Crystals that contain tantalum: formation energy and density of states near the Fermi level

For 7 crystals that contain tantalum I calculated the formation energy and density of states near the Fermi level with PBEsol, running the calculations in GPAW. The table lists the results.

| crystal | structure | formation energy (eV/atom) | DOS within 0.2 eV of the Fermi level (states/eV per atom) |
|---|---|---|---|
| TaRu | R-3m | 0.017 | 1.175 |
| TaCo3Ir3Mo | Amm2 | -0.327 | 0.715 |
| Ti2TaC2 | P6_3/mmc | -0.692 | 0.633 |
| HfTaC | R3m | -0.602 | 0.606 |
| Ta2Nb3C2N3 | Amm2 | -0.935 | 0.488 |
| Ti2TaN3 | Immm | -1.659 | 0.407 |
| ZrTa2N3 | P-3m1 | -1.377 | 0.358 |

As a rule, the density of states near the Fermi level is higher where the formation energy is higher, though not in every case. Against this tendency, the density of states near the Fermi level of HfTaC (0.606 states/eV per atom) is lower than that of Ti2TaC2 (0.633 states/eV per atom), although HfTaC has a higher formation energy (-0.602 eV/atom against -0.692 eV/atom). Averaged over the 3 crystals that contain nitrogen, the formation energy is -1.324 eV/atom. For the rest it is -0.401 eV/atom. Of all the crystals here, TaRu has the highest formation energy (0.017 eV/atom) and Ti2TaN3 the lowest formation energy (-1.659 eV/atom).